Calculated mean nearest-neighbour distance, maximum zone-centre phonon frequency without LO shift and bulk modulus for crystals of space group Pmmm

Calculated with PET-OMat-S in UPET: mean nearest-neighbour distance, maximum zone-centre phonon frequency without LO shift and bulk modulus for 17 crystals of space group Pmmm.

| crystal | mean nearest-neighbour distance (Å) | max. phonon at Γ, no LO shift (cm⁻¹) | bulk modulus (GPa) |
|---|---|---|---|
| Ti2V2PdSi3 | 2.579 | 390.1 | 156.42 |
| HgPt10Si2Pb | 2.570 | 352.6 | 179.95 |
| Cu5Pt | 2.545 | 232.4 | 155.57 |
| Y3Sc4GaN8 | 2.284 | 654.9 | 172.24 |
| MnFe2Ni5Pd4 | 2.570 | 251.3 | 166.39 |
| MnAlNiAu | 2.684 | 308.1 | 114.52 |
| Ti2TaVSi4 | 2.553 | 401.2 | 150.60 |
| Zn4AuPd2Pt | 2.694 | 199.2 | 141.29 |
| FeNi2Pt | 2.528 | 244.4 | 187.66 |
| CdSnS2 | 2.789 | 231.8 | 60.97 |
| GaCu2Ag3Pd2 | 2.691 | 197.1 | 118.68 |
| Al3Co4Ge | 2.455 | 369.2 | 170.18 |
| MnCoPd2 | 2.679 | 216.5 | 129.62 |
| ErTiC4 | 1.854 | 1023.4 | 182.71 |
| Co3Ag | 2.434 | 252.4 | 142.95 |
| Zr5HfN6 | 2.282 | 497.9 | 239.48 |
| ZrTiSi2 | 2.697 | 372.3 | 114.68 |

Bulk modulus tends to be lower where mean nearest-neighbour distance is larger. HgPt10Si2Pb and Co3Ag go against this: HgPt10Si2Pb has the larger mean nearest-neighbour distance (2.570 Å against 2.434 Å) but the higher bulk modulus (179.95 GPa against 142.95 GPa). Bulk modulus is highest for Zr5HfN6 (239.48 GPa) and lowest for CdSnS2 (60.97 GPa).